Below are 12 crystals that contain oxygen. The columns give their net spin moment per atom and band gap on the k-point mesh. These values come from r2SCAN calculations in VASP. The geometry of each crystal was first relaxed with PBE+U. Gaps under 0.1 eV are given as zero.

| crystal | structure | net moment per atom (μB) | gap on the k-point mesh (eV) |
|---|---|---|---|
| Mg2Mn9GaO16 | R3m | 1.36 | 0.0 |
| LiMn3Cr4O12 | Im-3 | 1.10 | 0.0 |
| SrInCo4O7 | Cmc2_1 | 0.06 | 0.0 |
| SrV4Cu3O12 | C2/m | 0.06 | 0.0 |
| CoCu2O2F | P-3m1 | 0.67 | 0.0 |
| KYMnO4 | Pbcm | 0.43 | 0.1 |
| V4CdO10 | C2/m | 0.13 | 0.3 |
| HfV4Pb5O15 | Pmm2 | 0.00 | 0.8 |
| SrCr2Sb2O8 | R-3 | 0.46 | 0.9 |
| Ba3Cr2O5F2 | I4/mmm | 0.00 | 1.9 |
| NaVMnO4 | Pnma | 0.00 | 2.0 |
| Cs2CaV4O12 | P4/mmm | 0.00 | 2.7 |

The band gap on the k-point mesh mostly falls as the net spin moment per atom grows. A few crystals may break this pattern. SrCr2Sb2O8 and SrInCo4O7 go against this tendency. SrCr2Sb2O8 has the larger net spin moment per atom, 0.46 μB against 0.06 μB. Yet its band gap on the k-point mesh is larger, 0.9 eV against 0.0 eV.